**Data on substitution energy and maximum gap near the Fermi level for point defects in crystals that contain potassium**

The table below holds the substitution energy and maximum gap near the Fermi level of 15 point defects in crystals that contain potassium, obtained from PBEsol calculations performed in VASP.

| crystal | crystal structure | defect | substitution energy (eV) | max. gap near the Fermi level (eV) |
|---|---|---|---|---|
| K2TaSbO6 | Fm-3m | N-doped, cell of 40 atoms | 5.1 | 1.845 |
| K4CdAs2 | R-3m | Ca-doped, cell of 28 atoms | -0.2 | 0.548 |
| K2NiO2 | I4/mmm | P-doped, −1% biaxial strain in the (001) plane, cell of 25 atoms | 4.4 | 0.218 |
| KMgF3 | cubic perovskite | Zn-doped, cell of 35 atoms | 3.8 | 6.301 |
| KLaF4 | Pmn2_1 | Na-doped, cell of 24 atoms | 0.2 | 6.595 |
| KNa2BN2 | I4/mmm | Cu-doped, cell of 30 atoms | 1.2 | 1.778 |
| KBe2BO3F2 | R32 | Rb-doped, cell of 36 atoms | 0.0 | 6.128 |
| KMgScN2 | P-4m2 | Sb-doped, cell of 40 atoms | 3.0 | 1.275 |
| K3SbSe4 | R3c | P-doped, cell of 32 atoms | 2.4 | 0.872 |
| KNaMg2F6 | P4/mmm | Cs-doped, cell of 40 atoms | 0.6 | 6.524 |
| KNaTa2O6 | P4/mmm | Cl-doped, cell of 40 atoms | 3.7 | 2.263 |
| K2BaMgP2O8 | P-3m1 | Bi-doped, cell of 42 atoms | 8.5 | 3.272 |
| K3NaS2O8 | P-3m1 | Rb-doped, cell of 42 atoms | 0.1 | 5.445 |
| K4Na4AsPCl2 | Pm | Te-doped, cell of 24 atoms | 1.0 | 0.294 |
| KLaTi2O6 | P4/mmm | N-doped, cell of 40 atoms | 5.4 | 1.408 |

At the extremes of maximum gap near the Fermi level lie Na-doped KLaF4, with 6.595 eV, and P-doped K2NiO2, with 0.218 eV. Knowing the maximum gap near the Fermi level of a crystal in this table says little about its substitution energy. Crystals that contain fluorine, 4 in number, average 6.387 eV in maximum gap near the Fermi level, while the rest average 1.747 eV. The defects considered carry no charge. Their energies are given for atoms exchanged with the pure elements.